Table of maximum zone-centre phonon frequency without LO shift, elastic constant C11 and elastic constant C44 for crystals of space group P3m1

The table below covers 15 crystals of space group P3m1. For each one it gives the maximum zone-centre phonon frequency without LO shift, elastic constant C11 and elastic constant C44 as I computed them with PET-MAD-S 1.6 in UPET.

```
crystal,"max. phonon at Γ, no LO shift (cm⁻¹)",C11 (GPa),C44 (GPa)
Mg2PBr,333.22,98,10.2
La2InAu2Ge,164.95,115,36.7
Y3Al2InN6,809.53,198,42.9
Ti3Al2RuN2,596.26,255,120.2
Zn2CdHgS4,336.13,89,17.2
GaIn2Sb2P,303.19,85,23.0
Al2In4As3N3,748.27,118,30.2
Zn2HgTe2S,264.42,75,19.1
Zn2Cd2HgSe5,230.19,74,15.5
SiGe3Pb2,312.95,84,22.4
Sc5Al3N8,786.51,245,76.0
InCuAuSn,200.34,94,33.1
Cd4HgTe5,158.68,58,11.1
MgZn5Hg2Te8,287.86,69,15.5
Mg3Hg3Te4Se2,292.59,63,12.1
```

- I see a tendency for a higher elastic constant C11 to come with a higher maximum zone-centre phonon frequency without LO shift, with a few entries that don't follow it.
- It doesn't hold for every pair. For La2InAu2Ge I get an elastic constant C11 of 115 GPa and a maximum zone-centre phonon frequency without LO shift of 164.95 cm⁻¹, for SiGe3Pb2 an elastic constant C11 of 84 GPa and a maximum zone-centre phonon frequency without LO shift of 312.95 cm⁻¹, so La2InAu2Ge has the higher elastic constant C11 but its maximum zone-centre phonon frequency without LO shift is lower.
- I get a mean maximum zone-centre phonon frequency without LO shift of 735.14 cm⁻¹ for the 4 crystals that contain aluminium and 262.23 cm⁻¹ for all others.
- I get the highest maximum zone-centre phonon frequency without LO shift for Y3Al2InN6, 809.53 cm⁻¹, and the lowest maximum zone-centre phonon frequency without LO shift for Cd4HgTe5, 158.68 cm⁻¹.